# Values of ionisation energy, electron affinity and band gap in films with (10-10) faces

Using GPAW and HSE06@PBE, we obtained the ionisation energy, electron affinity and band gap of 8 films with (10-10) faces, listed in the table that follows. Structural relaxation was carried out separately, with PBE, ahead of these calculations.

| crystal | crystal structure | film | ionisation energy (eV) | electron affinity (eV) | band gap (eV) |
|---|---|---|---|---|---|
| LuF3(10-10) | P-3m1 | 6.7 Å | 11.23 | 1.688 | 9.54 |
| MgTe(10-10) | – | 12 Å, Te at the surface | 6.31 | 3.121 | 3.19 |
| CsInI2(10-10) | P-3m1 | 17.9 Å | 5.63 | 2.527 | 3.10 |
| MgZn3CdHgO6(10-10) | – | 10 Å, Hg at the surface | 7.30 | 4.721 | 2.58 |
| ZnS(10-10) | P6_3mc | 7.8 Å | 5.87 | 3.886 | 1.99 |
| HgSe(10-10) | P3_221 | 8.7 Å | 6.16 | 4.376 | 1.79 |
| Zn3TeS2(10-10) | – | 10 Å, Te at the surface | 4.93 | 3.321 | 1.61 |
| BaLiBi(10-10) | P-62m | 14.5 Å | 2.94 | 1.971 | 0.97 |

The ionisation energy is highest for LuF3(10-10) (11.23 eV) and lowest for BaLiBi(10-10) (2.94 eV). As a rule, though not a strict one, the band gap increases along with the ionisation energy. The trend does not hold for HgSe(10-10) and CsInI2(10-10). Although the ionisation energy of HgSe(10-10) is higher (6.16 eV versus 5.63 eV), its band gap (1.79 eV) is smaller than that of CsInI2(10-10) (3.10 eV).